## Calculated density of states near the Fermi level and volume per atom, crystals of space group I4/mmm

The table lists the density of states near the Fermi level and volume per atom of 11 crystals of space group I4/mmm. All values were calculated with PBE in Quantum ESPRESSO 7.5.

```
crystal   DOS within 0.2 eV of the Fermi level (states/eV per atom)  volume per atom (Å³)
Al3Ru2                                                        0.267                  13.8
Al3Ag                                                         0.331                  17.0
AsP4                                                          0.371                  17.9
CaRu2Ge2                                                      0.471                  18.4
YRu2Si2                                                       0.515                  16.7
Sn4As                                                         0.564                  26.3
YOs2Si2                                                       0.589                  16.8
AgW2                                                          0.621                  16.5
RuMo4                                                         0.847                  15.6
TlNi2S2                                                       0.957                  18.7
Pt4Ru                                                         1.249                  15.2
```

- At the two ends of the range of volume per atom stood Sn4As with 26.3 Å³ and Al3Ru2 with 13.8 Å³.
- In this set, the volume per atom did not follow the density of states near the Fermi level in any clear way.
- The mean volume per atom was 15.9 Å³ for the 5 crystals that contain ruthenium and 18.9 Å³ for the rest.